Using GPAW with GLLB-SC, we computed the band gaps of 18 crystals that contain potassium. The table summarizes the results. Prior to these calculations, each structure was relaxed using PBE. Unlike the other columns, the mean atomic mass follows directly from the formula.

\begin{tabular}{lrrr}
\hline
crystal & structure & band gap (eV) & mean atomic mass (u) \\
\hline
KBe2BO3F2 & R32 & 10.9 & 17.1 \\
KH & rock salt & 7.7 & 20.1 \\
KMgF3 & cubic perovskite & 12.7 & 24.1 \\
KNbO3 & R3m & 4.6 & 36.0 \\
KNbO3 & cubic perovskite & 3.5 & 36.0 \\
KIO4 & I4\_1/a & 5.3 & 38.3 \\
K4BeAsP & R3m & 3.2 & 38.8 \\
K2PdC2 & P-3m1 & 3.3 & 41.7 \\
K2PdCl6 & Fm-3m & 2.3 & 44.1 \\
K2TaNbO6 & Pmm2 & 4.3 & 44.8 \\
K4CdP2 & R-3m & 2.8 & 47.2 \\
K5NaSe3 & P-62m & 4.2 & 50.6 \\
KScHf2O6 & Amm2 & 6.4 & 53.7 \\
KTaSO2 & P4/mmm & 2.1 & 56.8 \\
KBiO2 & R-3m & 2.5 & 70.0 \\
K6ZnTe4 & P6\_3mc & 3.8 & 73.7 \\
KInTe2 & I4/mcm & 1.9 & 102.3 \\
K3Au3Sb2 & R-3m & 2.2 & 119.0 \\
\hline
\end{tabular}

Of all entries, KMgF3 has the largest band gap, at 12.7 eV, and KInTe2 the smallest, at 1.9 eV. On the whole, entries whose mean atomic mass is higher show a smaller band gap. KScHf2O6 runs against this trend: its mean atomic mass is higher than that of KNbO3 (cubic perovskite) (53.7 u against 36.0 u), yet its band gap, at 6.4 eV, is larger than the 3.5 eV of KNbO3 (cubic perovskite). Not all of these crystals are necessarily possible to make, since some exist only on paper, and calculations of this kind cannot decide this.